Change in volume per atom and substitution energy of zinc-doped crystals

For 14 zinc-doped crystals, change in volume per atom and substitution energy were calculated with SevenNet-0, using SevenNet. The results are collected below.

```
crystal     crystal structure                      defect  change in volume (%)  substitution energy (eV)
Al2SiO5                  Pnnm  Zn-doped, cell of 32 atoms                 2.359                     5.314
ScAlO3                    R32  Zn-doped, cell of 40 atoms                 1.960                     4.924
Al3B5N8                    Cm  Zn-doped, cell of 32 atoms                 0.865                     3.955
Al2Pt            antifluorite  Zn-doped, cell of 24 atoms                 0.523                     2.684
LaFeSi                 P4/nmm  Zn-doped, cell of 24 atoms                 0.488                     0.640
Al2In2PN3                Pmm2  Zn-doped, cell of 32 atoms                 0.435                     1.391
Fe4CoNi2Pt             P4/mmm  Zn-doped, cell of 32 atoms                 0.329                    -0.264
Co2NiSi6                P-3m1  Zn-doped, cell of 36 atoms                 0.210                     0.415
CdPbSeS                   R3m  Zn-doped, cell of 28 atoms                 0.092                     0.182
Ti2AlGa                  Pmmm  Zn-doped, cell of 32 atoms                -0.285                     0.305
Ag                        fcc  Zn-doped, cell of 27 atoms                -0.655                    -0.106
InAgS2                  I-42d  Zn-doped, cell of 32 atoms                -0.662                    -0.944
Hf8Al3Ge                 P422  Zn-doped, cell of 24 atoms                -0.732                     0.510
InCu3O2                  R-3m  Zn-doped, cell of 24 atoms                -2.339                     0.140
```

The largest change in volume per atom belongs to Zn-doped Al2SiO5 with 2.359 %, the smallest change in volume per atom to Zn-doped InCu3O2 with -2.339 %. A higher substitution energy tends to come with a larger change in volume per atom. Zn-doped Hf8Al3Ge and Zn-doped Fe4CoNi2Pt go against this. Zn-doped Hf8Al3Ge has the higher substitution energy (0.510 eV against -0.264 eV), yet its change in volume per atom, -0.732 %, is smaller than that of Zn-doped Fe4CoNi2Pt, 0.329 %.

Each defect is neutral. Its energy assumes that atoms are exchanged with the pure elements.